For 6 crystals of space group P3m1 that contain oxygen we calculated the elastic constant C33, formation energy, mean nearest-neighbour distance and effective hole mass with r2SCAN in the unnamed plane-wave code, and the table collects those values.

```
crystal      C33 (GPa)  formation energy (eV/atom)  mean nearest-neighbour distance (Å)  hole mass (mₑ)
MgZn2O3            237                     −2.0434                               1.9703           0.946
Rb2KTaNb2O9        231                     −2.7683                               2.0788           1.698
Mg2ZnCdO4          196                     −2.1003                               1.9887           1.262
Zn5CdS3O3          169                     −1.1348                               2.0820           0.424
LaScO3             137                     −3.6018                               2.1893           1.960
SrCeO3             127                     −3.3564                               2.2928           2.826
```

Among these crystals, MgZn2O3 has the highest elastic constant C33, 237 GPa, while SrCeO3 has the lowest, 127 GPa. Now compare mean nearest-neighbour distance with elastic constant C33: crystals with a larger mean nearest-neighbour distance mostly have a lower elastic constant C33. Against the trend, Rb2KTaNb2O9 has a larger mean nearest-neighbour distance than Mg2ZnCdO4, 2.0788 Å against 1.9887 Å, and an elastic constant C33 that is higher, 231 GPa against 196 GPa. So two crystals can match in mean nearest-neighbour distance and still differ in elastic constant C33: Rb2KTaNb2O9 and Zn5CdS3O3 have 2.0788 Å and 2.0820 Å, but 231 GPa and 169 GPa.